### Values of basal-plane Drude plasma energy and Young's modulus in crystals that contain vanadium

The table below lists the basal-plane Drude plasma energy and Young's modulus of 21 crystals that contain vanadium, all calculated with PBEsol in the unnamed code.

```json
[
  {"crystal": "ZrVC2 (P-6m2)", "basal-plane Drude plasma energy (eV)": 2.63, "Young's modulus (GPa)": 197},
  {"crystal": "HfVMoC2 (R3m)", "basal-plane Drude plasma energy (eV)": 3.91, "Young's modulus (GPa)": 354},
  {"crystal": "VMoC (P3m1)", "basal-plane Drude plasma energy (eV)": 4.88, "Young's modulus (GPa)": 387},
  {"crystal": "V2AlC (R3m)", "basal-plane Drude plasma energy (eV)": 4.72, "Young's modulus (GPa)": 333},
  {"crystal": "TaVC2 (R3m)", "basal-plane Drude plasma energy (eV)": 4.42, "Young's modulus (GPa)": 194},
  {"crystal": "Ti2VCN2 (I4mm)", "basal-plane Drude plasma energy (eV)": 6.39, "Young's modulus (GPa)": 503},
  {"crystal": "TaVW2 (P4/mmm)", "basal-plane Drude plasma energy (eV)": 7.80, "Young's modulus (GPa)": 225},
  {"crystal": "ZrV2C3 (I4/mmm)", "basal-plane Drude plasma energy (eV)": 4.73, "Young's modulus (GPa)": 449},
  {"crystal": "NbVN2 (P3m1)", "basal-plane Drude plasma energy (eV)": 3.26, "Young's modulus (GPa)": 115},
  {"crystal": "TiVC (R3m)", "basal-plane Drude plasma energy (eV)": 4.16, "Young's modulus (GPa)": 129},
  {"crystal": "V2WCN2 (P3m1)", "basal-plane Drude plasma energy (eV)": 2.37, "Young's modulus (GPa)": 646},
  {"crystal": "Ta2NbVC2 (P3m1)", "basal-plane Drude plasma energy (eV)": 2.48, "Young's modulus (GPa)": 316},
  {"crystal": "NbVCS (R3m)", "basal-plane Drude plasma energy (eV)": 4.61, "Young's modulus (GPa)": 273},
  {"crystal": "VAu (P4/nmm)", "basal-plane Drude plasma energy (eV)": 4.68, "Young's modulus (GPa)": 117},
  {"crystal": "TaVC (P3m1)", "basal-plane Drude plasma energy (eV)": 2.52, "Young's modulus (GPa)": 327},
  {"crystal": "VW2N3 (R32)", "basal-plane Drude plasma energy (eV)": 6.09, "Young's modulus (GPa)": 590},
  {"crystal": "V2GeC (R3m)", "basal-plane Drude plasma energy (eV)": 4.67, "Young's modulus (GPa)": 294},
  {"crystal": "VSiGe (P4/nmm)", "basal-plane Drude plasma energy (eV)": 4.84, "Young's modulus (GPa)": 293},
  {"crystal": "VWC2 (P-4m2)", "basal-plane Drude plasma energy (eV)": 4.90, "Young's modulus (GPa)": 161},
  {"crystal": "V2CN (P-6m2)", "basal-plane Drude plasma energy (eV)": 3.83, "Young's modulus (GPa)": 284},
  {"crystal": "VMoC2 (R3m)", "basal-plane Drude plasma energy (eV)": 4.61, "Young's modulus (GPa)": 132}
]
```

V2WCN2 has the highest Young's modulus in the table, at 646 GPa, and NbVN2 has the lowest Young's modulus, at 115 GPa. Knowing the basal-plane Drude plasma energy of a crystal in this set says little about its Young's modulus.

Of the crystals listed, 5 contain nitrogen. Their Young's modulus averages 428 GPa, against 261 GPa for the remaining ones. V2AlC (4.72 eV) and VAu (4.68 eV) match closely in basal-plane Drude plasma energy. Their Young's modulus, however, is 333 GPa and 117 GPa, respectively.